The table below lists ionisation energy and electron affinity for 13 films that contain thorium, calculated with PBEsol in the unnamed code.

```
crystal           crystal structure                    film  ionisation energy (eV)  electron affinity (eV)
ThNa2F6(10-10)                P-62m                  15.6 Å                    7.83                   1.318
ThSO(100)                    P4/nmm                   9.8 Å                    4.76                   3.030
ThZrAg2P2O2(100)                  –  8 Å, Zr at the surface                    3.92                   3.787
ThHfAg2P2O2(100)                  –  8 Å, Hf at the surface                    4.01                   3.774
ThTi2O6(010)                   C2/m                   7.6 Å                    6.43                   3.332
Th5Si5S4O16(110)                  –  13 Å, S at the surface                    5.95                   3.869
ThSiO4(110)                I4_1/amd                   7.6 Å                    7.01                   2.900
ThCo2As2(100)                P4/nmm                   4.1 Å                    4.05                   3.915
ThS2(001)                      Pnma                  17.1 Å                    5.06                   3.821
ThHfSi2O8(100)                I-4m2                   6.9 Å                    7.10                   3.035
ThBaTe4(110)                   C2/m                  11.4 Å                    4.84                   3.674
ThAgPO(100)                  P4/nmm                   4.0 Å                    4.02                   3.863
ThGeO4(001)                  I4_1/a                   5.7 Å                    6.64                   2.944
```

Crystals with a larger electron affinity tend to have a lower ionisation energy, though not in every case. Th5Si5S4O16(110) and ThHfAg2P2O2(100) go against this tendency. Th5Si5S4O16(110) has the larger electron affinity (3.869 eV against 3.774 eV), yet its ionisation energy is higher (5.95 eV against 4.01 eV). For the 3 entries that contain phosphorus, the mean electron affinity is 3.808 eV. The remaining entries give 3.184 eV.